For 10 crystals of space group F-43m, the minimum direct gaps were computed at the PBE0@PBE level in GPAW and are listed here. We did not relax the structures again. They had been relaxed earlier with PBE. The mean atomic mass in the table was taken from the formula, not calculated.

```json
[
  {"crystal": "CaHfMoO6", "mean atomic mass (u)": 45.6, "minimum direct gap (eV)": 3.8},
  {"crystal": "BaHfMoO6", "mean atomic mass (u)": 56.4, "minimum direct gap (eV)": 3.8},
  {"crystal": "KAgSnF6", "mean atomic mass (u)": 42.2, "minimum direct gap (eV)": 4.5},
  {"crystal": "ZnAl4CdO8", "mean atomic mass (u)": 29.6, "minimum direct gap (eV)": 5.5},
  {"crystal": "SnSiO4", "mean atomic mass (u)": 35.1, "minimum direct gap (eV)": 5.5},
  {"crystal": "Y4MgZnSe8", "mean atomic mass (u)": 76.9, "minimum direct gap (eV)": 2.3},
  {"crystal": "SrHfMoO6", "mean atomic mass (u)": 50.9, "minimum direct gap (eV)": 3.8},
  {"crystal": "SiCO4", "mean atomic mass (u)": 17.3, "minimum direct gap (eV)": 8.4},
  {"crystal": "MgZnAl4O8", "mean atomic mass (u)": 23.3, "minimum direct gap (eV)": 6.9},
  {"crystal": "K2ZrZnO4", "mean atomic mass (u)": 37.3, "minimum direct gap (eV)": 4.3}
]
```

Of the crystals in the table, SiCO4 had the largest minimum direct gap (8.4 eV) and Y4MgZnSe8 the smallest minimum direct gap (2.3 eV). On the whole, the mean atomic mass tended to be lower where the minimum direct gap was larger.

KAgSnF6 and K2ZrZnO4 went against the tendency. The minimum direct gap was larger for KAgSnF6 (4.5 eV) than for K2ZrZnO4 (4.3 eV), while the mean atomic mass of KAgSnF6 (42.2 u) was higher than that of K2ZrZnO4 (37.3 u). For the 3 crystals that contain molybdenum, the mean minimum direct gap came to 3.8 eV, compared with 5.3 eV for the others.